Fermi velocity and density of states near the Fermi level of crystals of two elements

We calculate the Fermi velocity and density of states near the Fermi level of 17 crystals of two elements with LDA, using SIESTA 5.4.2, and collect the results in the table below. Before these calculations, the crystal structures are relaxed with r2SCAN.

| crystal | structure | mean Fermi velocity (×10⁵ m/s) | DOS within 0.2 eV of the Fermi level (states/eV per atom) |
|---|---|---|---|
| In2Au | antifluorite | 11.8 | 0.342 |
| Cu2Pt | I4/mmm | 8.0 | 0.363 |
| MoN | NiAs type | 6.8 | 0.481 |
| AlW | Cmme | 4.8 | 0.601 |
| VIr3 | Cu3Au type | 4.8 | 0.559 |
| PdRu | CsCl type | 4.8 | 1.103 |
| NbAl | Cmme | 4.7 | 0.529 |
| ScAg | CsCl type | 4.2 | 0.879 |
| PdRu | R-3m | 3.9 | 1.392 |
| PtRu3 | Imm2 | 3.9 | 1.092 |
| MnPt3 | Cu3Au type | 3.8 | 0.851 |
| PdRu | P4/mmm | 3.8 | 1.556 |
| TiAg3 | P4/mmm | 3.7 | 0.836 |
| AgRu | R-3m | 3.6 | 1.353 |
| MnPd3 | Cu3Au type | 3.1 | 1.054 |
| Ti3Rh | Cu3Au type | 2.5 | 1.857 |
| MnFe3 | Cu3Au type | 2.1 | 1.731 |

In most cases, the crystal with the higher density of states near the Fermi level has the lower Fermi velocity. The tendency does not hold for PdRu (CsCl type) and TiAg3. With a density of states near the Fermi level of 1.103 states/eV per atom, PdRu (CsCl type) exceeds TiAg3 (0.836 states/eV per atom) in this respect, but its Fermi velocity of 4.8 ×10⁵ m/s is higher than that of TiAg3, which is 3.7 ×10⁵ m/s. PdRu (R-3m) and MnPd3 form a further counterexample. Although PdRu (R-3m) has the higher density of states near the Fermi level (1.392 states/eV per atom versus 1.054 states/eV per atom), it has a higher Fermi velocity, with 3.9 ×10⁵ m/s against 3.1 ×10⁵ m/s for MnPd3. The highest Fermi velocity belongs to In2Au, with 11.8 ×10⁵ m/s. At the other end, the Fermi velocity of MnFe3 is lowest, with 2.1 ×10⁵ m/s. The mean Fermi velocity is 3.0 ×10⁵ m/s among the 3 crystals that contain manganese and 5.1 ×10⁵ m/s among the others.